The effective electron mass, density and band gap of 8 crystals of space group Imm2 were computed in the unnamed code at the r2SCAN level and are listed here.

```
crystal      electron mass (mₑ)  density (g/cm³)  band gap (eV)
ZnCdHgSe3                 0.058              6.3          0.530
SiGeSn2O8                 0.267              6.2          2.562
Cd5Hg2Te6Se               0.055              6.2          0.549
YScInN3                   0.424              6.2          1.602
Cd2HgSeS2                 0.083              5.9          0.673
Zn4CdTe4Se                0.108              5.6          1.525
Cd3SeS2                   0.131              5.0          1.304
Al2In3As5                 0.067              4.9          0.939
```

At 6.3 g/cm³, the density of ZnCdHgSe3 is the highest in the set, and at 4.9 g/cm³, that of Al2In3As5 is the lowest. The density and the band gap vary here without an evident connection. Some of these crystals exist only on paper, and calculations of this kind do not show which can be made.